Here are the maximum gap near the Fermi level and substitution energy I got for 6 selenium-doped crystals that contain fluorine. All values were calculated in Quantum ESPRESSO 7.5 with PBEsol.

```
crystal    crystal structure                                                             defect  max. gap near the Fermi level (eV)  substitution energy (eV)
LiF                rock salt                                         Se-doped, cell of 32 atoms                                 4.9                      7.85
Ba2HF3                   R3m                                         Se-doped, cell of 24 atoms                                 3.4                      6.36
PbF2                    R-3m  Se-doped, −3% biaxial strain in the (111) plane, cell of 24 atoms                                 2.9                      5.78
Ba2BrClF2               P4mm                                         Se-doped, cell of 24 atoms                                 3.5                      3.36
Cs2IF                 P4/mbm                                         Se-doped, cell of 32 atoms                                 2.3                      2.37
Mg3Br4F2              I4/mmm                                         Se-doped, cell of 36 atoms                                 2.1                      2.32
```

There was a general tendency for a larger maximum gap near the Fermi level to go with a higher substitution energy. Se-doped Ba2BrClF2 and Se-doped Ba2HF3 did not fit this. The maximum gap near the Fermi level of Se-doped Ba2BrClF2 was larger (3.5 eV against 3.4 eV), but its substitution energy was lower, 3.36 eV against 6.36 eV. Of all the crystals in the table, Se-doped LiF came out with the largest maximum gap near the Fermi level, 4.9 eV, while Se-doped Mg3Br4F2 came out with the smallest maximum gap near the Fermi level, 2.1 eV.

Defect energies were computed for neutral defects, with atoms exchanged with the pure elements.